### Entropy at 298 K and longitudinal speed of sound for crystals of two elements

The table below lists the entropy at 298 K and longitudinal speed of sound of 12 crystals of two elements, all calculated with PBE in VASP.

| crystal | structure | entropy at 298 K (J/(K·mol of atoms)) | longitudinal speed of sound (km/s) |
|---|---|---|---|
| NaBr | rock salt | 44.6 | 3.34 |
| ZnTe | zinc blende | 42.0 | 3.66 |
| MgAg | CsCl type | 39.3 | 4.16 |
| GaIr | CsCl type | 36.5 | 4.24 |
| PdS | P4_2/mmc | 28.7 | 4.63 |
| LiAl3 | Cu3Au type | 25.0 | 7.30 |
| HfB | rock salt | 24.0 | 5.11 |
| AlP | zinc blende | 21.1 | 7.94 |
| BAs | wurtzite | 16.1 | 7.68 |
| ZrB2 | P6/mmm | 12.1 | 9.51 |
| NbH2 | fluorite | 11.6 | 6.58 |
| TiB2 | P6/mmm | 9.3 | 11.53 |

Crystals with a higher longitudinal speed of sound mostly have a lower entropy at 298 K. Check AlP and NbH2 for yourself. AlP has the higher longitudinal speed of sound (7.94 km/s, against 6.58 km/s for NbH2), yet its entropy at 298 K (21.1 J/(K·mol of atoms)) is higher than that of NbH2 (11.6 J/(K·mol of atoms)). Looking down the entropy at 298 K column, the largest value belongs to NaBr (44.6 J/(K·mol of atoms)) and the smallest to TiB2 (9.3 J/(K·mol of atoms)).